What you see in the table are the minimum direct gaps of 11 crystals with the wurtzite structure, calculated with r2SCAN using Quantum ESPRESSO 7.5. The crystal structures were relaxed beforehand with PBEsol, and these calculations start from those structures. Keep in mind that the mean atomic mass comes from the formula, not from the calculations.

| crystal | mean atomic mass (u) | minimum direct gap (eV) |
|---|---|---|
| AuCl | 116.21 | 0.4 |
| AgCl | 71.66 | 1.5 |
| CuCl | 49.50 | 1.2 |
| ZnS | 48.72 | 2.8 |
| LiBr | 43.42 | 5.6 |
| LiCl | 21.20 | 6.6 |
| AlN | 20.49 | 4.7 |
| MgO | 20.15 | 4.1 |
| SiC | 20.05 | 4.4 |
| LiF | 12.97 | 8.5 |
| BeO | 12.51 | 8.4 |

The minimum direct gap is largest for LiF (8.5 eV) and smallest for AuCl (0.4 eV). The minimum direct gap and the mean atomic mass mostly pull in opposite directions here. Where the minimum direct gap is larger, the mean atomic mass is usually lower. Not every pair fits. For LiBr the minimum direct gap is 5.6 eV and for MgO it is 4.1 eV, so LiBr is ahead there. Its mean atomic mass, however, is higher: 43.42 u for LiBr, 20.15 u for MgO. Look also at LiCl and SiC. Here LiCl has the larger minimum direct gap, 6.6 eV against 4.4 eV, while its mean atomic mass, at 21.20 u, is higher than that of SiC, which is 20.05 u.